The band gaps shown for these 16 crystals that contain potassium come from HSE06@PBE calculations run in GPAW. The crystal structures were relaxed with PBE beforehand. The mean atomic mass is derived from the formula alone. Some of these crystals exist only on paper, and calculations of this kind do not show which of them can be made.

```
crystal       structure  band gap (eV)  mean atomic mass (u)
K2MgSnO4          F-43m            3.3                 35.65
RbK3Cd4Cl12       Im-3m            3.0                 53.89
KAlSiO4            P6_3            6.2                 22.59
KNO3                R3m            5.1                 20.22
KBrO3               R3m            5.3                 33.40
K2NaYF6           Fm-3m            8.4                 30.41
K2NaCl3          I4/mmm            6.1                 34.59
KSb              P2_1/c            1.1                 80.43
K2SnBr6          P4/mnc            2.6                 75.15
KNaLa2Sn4O12       Pmm2            2.8                 50.34
K2GeAs2            Ibam            1.5                 60.13
KTlF3             Fm-3m            2.8                 60.09
KAuTe5             Ibam            0.9                124.87
K4AgAuSb2          C2/m            1.6                 88.09
KTa2AgO6         P4/mmm            3.9                 60.49
K2MgGeO4          F-43m            4.0                 29.89
```

A larger band gap mostly goes with a lower mean atomic mass. One exception is KTa2AgO6. It has a larger band gap than KNaLa2Sn4O12, 3.9 eV against 2.8 eV, but a higher mean atomic mass, 60.49 u against 50.34 u. The 3 crystals that contain sodium have a mean band gap of 5.8 eV. The others average 3.2 eV.